The table lists the calculated volume per atom and density of states near the Fermi level of 11 crystals that contain ruthenium, obtained with PBEsol in the unnamed plane-wave code.

```
crystal     structure  volume per atom (Å³)  DOS within 0.2 eV of the Fermi level (states/eV per atom)
Zn3Ru          I4/mmm                  13.3                                                       0.47
Al4NiIr2Ru       R-3m                  13.0                                                       0.46
Ru5Mo           P-6m2                  13.7                                                       0.92
TiRu3          I4/mmm                  13.8                                                       1.21
RuGe             C2/m                  15.0                                                       0.71
Ta2NbRu3       P4/mmm                  15.6                                                       0.74
Cu2AgRu          P3m1                  13.3                                                       0.82
IrRuSi4        P4/mmm                  15.0                                                       0.55
AlCu2Ru       Heusler                  12.5                                                       0.61
LaRu2P2        I4/mmm                  17.1                                                       0.49
Ru2Mo            C2/m                  14.0                                                       0.83
```

Density of states near the Fermi level and volume per atom are not clearly related in these crystals. LaRu2P2 has the largest volume per atom in the table, at 17.1 Å³, and AlCu2Ru the smallest, at 12.5 Å³.